How crystals of three elements compare in density, volume per atom and band gap

The density, volume per atom and band gap shown for these 11 crystals of three elements are calculated values, obtained with WC in GPAW. The mean atomic mass column is read off the formula, not computed in the runs.

| crystal | structure | density (g/cm³) | volume per atom (Å³) | band gap (eV) | mean atomic mass (u) |
|---|---|---|---|---|---|
| TiNbGe4 | F222 | 7.6 | 15.78 | 0.00 | 71.9 |
| Sn2SeS | P4/mmm | 5.8 | 24.93 | 0.00 | 87.1 |
| Sr3SnO | Pm-3m | 5.0 | 26.57 | 0.00 | 79.5 |
| Si2GeSn | Pmm2 | 4.3 | 23.94 | 0.00 | 61.9 |
| Be2CdGe2 | P4/nmm | 5.9 | 15.45 | 0.00 | 55.1 |
| GaInAs2 | P-4m2 | 5.4 | 25.50 | 0.00 | 83.6 |
| CuAgGe2 | P-3m1 | 7.7 | 17.17 | 0.00 | 79.2 |
| Nb2CrSi6 | C222 | 5.5 | 13.65 | 0.00 | 45.1 |
| CdAsP | I2_12_12_1 | 5.2 | 23.06 | 0.47 | 72.8 |
| NaCoO2 | R-3m | 5.0 | 9.37 | 0.88 | 28.5 |
| Si2GeO6 | C2 | 3.2 | 13.14 | 4.54 | 25.0 |

The largest volume per atom in the table belongs to Sr3SnO, at 26.57 Å³, and the smallest volume per atom to NaCoO2, at 9.37 Å³. Sorting the table by volume per atom reveals a broad trend: crystals with a larger volume per atom mostly have a higher mean atomic mass too. One pair that goes against it is Sr3SnO and Sn2SeS. Although Sr3SnO has the larger volume per atom, 26.57 Å³ compared with 24.93 Å³, its mean atomic mass of 79.5 u is lower than the 87.1 u of Sn2SeS. Si2GeSn and CuAgGe2 likewise do not follow the rule. The volume per atom of Si2GeSn is 23.94 Å³ and thus larger than that of CuAgGe2 at 17.17 Å³, whereas the mean atomic mass of Si2GeSn, 61.9 u, is lower than that of CuAgGe2, 79.2 u. Those that contain tin, 3 in all, reach a mean volume per atom of 25.15 Å³, while the remaining crystals average 16.64 Å³.